The following table presents calculated values of the band gap, density, volume per atom and phonon-limited hole mobility at 300 K for 14 crystals of two elements. The calculations were performed in VASP 6.6.1 with r2SCAN. The mobility also draws on other calculations: HSE06 bands from VASP, and GGA electron–phonon couplings from Quantum ESPRESSO.

| crystal | structure | band gap (eV) | density (g/cm³) | volume per atom (Å³) | hole mobility at 300 K (cm²/(V s)) |
|---|---|---|---|---|---|
| GaN | rock salt | 1.105 | 7.4 | 9.42 | 82.24 |
| MoN2 | P-6m2 | 1.049 | 7.2 | 9.48 | 2990.01 |
| GaN | wurtzite | 2.303 | 6.1 | 11.44 | 62.24 |
| GaN | zinc blende | 2.119 | 6.1 | 11.44 | 93.95 |
| GaN | P4_2/mnm | 2.303 | 5.8 | 11.96 | 66.14 |
| YN | P6_3/mmc | 1.121 | 5.0 | 17.15 | 134.28 |
| MgSe | NiAs type | 3.105 | 4.2 | 20.45 | 19.94 |
| Ga2S3 | Imm2 | 1.957 | 3.6 | 21.87 | 12.95 |
| SiGe5 | P3m1 | 0.635 | 4.9 | 22.31 | 1982.75 |
| GaAs | zinc blende | 0.935 | 5.3 | 22.76 | 417.13 |
| AlAs | P4_2/mnm | 1.784 | 3.5 | 23.94 | 168.66 |
| SnS | Pnma | 1.166 | 4.9 | 25.58 | 36.16 |
| InP | zinc blende | 1.038 | 4.7 | 25.74 | 164.83 |
| GaSb | zinc blende | 0.385 | 5.5 | 28.87 | 962.37 |

Of the crystals in the table, MoN2 has the highest phonon-limited hole mobility at 300 K (2990.01 cm²/(V s)) and Ga2S3 the lowest (12.95 cm²/(V s)). On the whole, the band gap is smaller where the phonon-limited hole mobility at 300 K is higher. Compared with SnS, GaN (zinc blende) has the higher phonon-limited hole mobility at 300 K (93.95 cm²/(V s) against 36.16 cm²/(V s)) and nevertheless the larger band gap (2.119 eV against 1.166 eV), contrary to the tendency. The same irregularity appears for AlAs relative to GaN (rock salt). Here AlAs has the higher phonon-limited hole mobility at 300 K of the two, with 168.66 cm²/(V s) against 82.24 cm²/(V s), and yet its band gap is larger, amounting to 1.784 eV as against 1.105 eV for GaN (rock salt).